The table lists the density, mean nearest-neighbour distance and band gap of 7 crystals that contain oxygen, calculated with SCAN in VASP. No calculation is required for the mean atomic mass, which is fixed by the formula.

| crystal | mean atomic mass (u) | density (g/cm³) | mean nearest-neighbour distance (Å) | band gap (eV) |
|---|---|---|---|---|
| MgTiO3 (P4mm) | 24.03 | 3.257 | 1.8748 | 3.43 |
| LiGaO2 (I4_1/amd) | 27.17 | 5.231 | 1.9678 | 4.11 |
| RbZn2BH2O3 (R32) | 30.78 | 3.685 | 1.6296 | 4.67 |
| KNbO3 (Amm2) | 36.00 | 4.530 | 2.0950 | 2.27 |
| In2O3 (Pbcn) | 55.53 | 7.481 | 2.1428 | 1.49 |
| Sb2SeO2 (I4/mmm) | 70.90 | 7.008 | 2.4330 | 0.25 |
| TaPbO3 (cubic perovskite) | 87.23 | 11.012 | 2.1854 | 0.00 |

For most crystals in the table, a larger mean nearest-neighbour distance is accompanied by a smaller band gap. One deviation is found for LiGaO2 and MgTiO3. The mean nearest-neighbour distance is 1.9678 Å for LiGaO2 and 1.8748 Å for MgTiO3, while the band gap is 4.11 eV and 3.43 eV, so the band gap of LiGaO2 is larger despite its larger mean nearest-neighbour distance. The largest band gap in the table is found for RbZn2BH2O3 (4.67 eV), the smallest for TaPbO3 (0.00 eV).